**Films with (010) faces: electron affinity, minimum direct gap and ionisation energy**

The electron affinity, minimum direct gap and ionisation energy of 6 films with (010) faces were obtained from PW91 calculations run in SIESTA, and the results are tabulated here. The geometries used here came from an earlier relaxation with r2SCAN.

| crystal | crystal structure | film | electron affinity (eV) | minimum direct gap (eV) | ionisation energy (eV) |
|---|---|---|---|---|---|
| ScIn2Cu3O6(010) | C2/m | 14.8 Å | 3.620 | 0.78 | 4.4 |
| AlGaS3(010) | Cc | 9.6 Å | 4.185 | 2.06 | 6.2 |
| Pb5Se2S3(010) | Immm | 9.2 Å | 3.565 | 0.95 | 4.5 |
| AlGaIn2Sb4(010) | Cm | 9.1 Å | 3.708 | 1.08 | 4.6 |
| Cu2SnS3(010) | Cc | 17.5 Å | 4.642 | 0.20 | 4.8 |
| SrCaZn4P4(010) | C2/m | 8.0 Å | 2.306 | 1.51 | 3.8 |

Of the crystals in the table, AlGaS3(010) had the highest ionisation energy, at 6.2 eV, and SrCaZn4P4(010) the lowest, at 3.8 eV. Crystals with a higher ionisation energy mostly had a larger electron affinity as well. One counterexample was AlGaS3(010), whose ionisation energy of 6.2 eV was higher than that of Cu2SnS3(010), at 4.8 eV. Its electron affinity, 4.185 eV, was nevertheless smaller than the 4.642 eV found for Cu2SnS3(010).